The following values are calculated, not measured: bulk modulus, longitudinal speed of sound and density for 17 crystals that contain aluminium, obtained with PET-OMAD-S in UPET. Whether each of these crystals can be synthesised is not something these calculations reveal, and some of them exist only on paper.

| crystal | bulk modulus (GPa) | longitudinal speed of sound (km/s) | density (g/cm³) |
|---|---|---|---|
| ScAlGaBP4 (P1) | 78.42 | 6.152 | 3.1 |
| Al4As3P (I-42m) | 70.89 | 5.963 | 3.4 |
| LiAlO2 (R-3m) | 140.03 | 8.891 | 3.4 |
| AlGaCdS4 (I-4) | 41.11 | 4.462 | 3.6 |
| CaLiAlAg (F-43m) | 45.63 | 3.940 | 3.9 |
| ZrAl3 (Cu3Au type) | 95.42 | 6.391 | 4.2 |
| Sc2AlN3 (C2/m) | 210.90 | 10.061 | 4.3 |
| Al6Cu2Ag (P2/m) | 86.90 | 5.594 | 4.3 |
| Al2Mo (P4/mmm) | 111.64 | 6.428 | 4.4 |
| Y3AlC (Pm-3m) | 79.33 | 6.138 | 4.5 |
| Al2In3BN6 (P31m) | 168.99 | 6.906 | 5.7 |
| AlIn3N4 (P3m1) | 142.76 | 5.906 | 6.2 |
| Nb5Al2C3 (R-3m) | 172.32 | 6.902 | 6.7 |
| Al3NiRu2 (P-3m1) | 192.05 | 6.728 | 7.5 |
| HfNbAlN3 (P-3m1) | 263.49 | 7.037 | 9.3 |
| Ta2AlB6 (R-3m) | 239.35 | 6.957 | 9.4 |
| TiTaAlW (F-43m) | 166.97 | 4.426 | 11.4 |

The highest density in the table belongs to TiTaAlW (11.4 g/cm³), and the lowest to ScAlGaBP4 (3.1 g/cm³). There is a general tendency for the bulk modulus to be higher in crystals whose density is higher, with some departures. This does not hold for AlIn3N4 and Sc2AlN3. Although the density of AlIn3N4 is higher (6.2 g/cm³ compared with 4.3 g/cm³), its bulk modulus is lower (142.76 GPa compared with 210.90 GPa).